Calculated band gap, electron affinity and ionisation energy across films that contain carbon

We calculated the band gap, electron affinity and ionisation energy of 8 films that contain carbon. The method was WC, and the program was SIESTA 5.4.2. The results fill the table below. The crystal structures were relaxed beforehand with a different method, PBE.

\begin{tabular}{lrrrrr}
\hline
crystal & crystal structure & film & band gap (eV) & electron affinity (eV) & ionisation energy (eV) \\
\hline
KCaCO3F(11-20) & P-6m2 & 12.9 Å & 4.32 & 1.13 & 5.46 \\
SiC(10-10) & P6\_3mc & 10.7 Å, H-capped & 2.49 & 2.47 & 4.96 \\
CaBe2CS(11-20) & P3m1 & 3.4 Å & 1.56 & 1.20 & 2.75 \\
TiSiC2(11-20) & P3m1 & 6.4 Å & 0.84 & 3.51 & 4.35 \\
HgSnCO(11-20) & R3m & 3.6 Å & 0.83 & 4.08 & 4.91 \\
Si2Ge2SnC(100) & Imm2 & 3.8 Å & 0.81 & 4.05 & 4.86 \\
HfSiC2(11-20) & R3m & 8.3 Å & 0.68 & 2.87 & 3.56 \\
In2CO(11-20) & R3m & 3.7 Å & 0.45 & 4.53 & 4.98 \\
\hline
\end{tabular}

- Sort the crystals by electron affinity, and the band gap mostly falls as you go.
- The tendency does not hold for HgSnCO(11-20) and HfSiC2(11-20). With 4.08 eV against 2.87 eV, HgSnCO(11-20) has the larger electron affinity, but with 0.83 eV against 0.68 eV, its band gap is larger.
- KCaCO3F(11-20) has the largest band gap in the table, at 4.32 eV. In2CO(11-20) has the smallest, at 0.45 eV.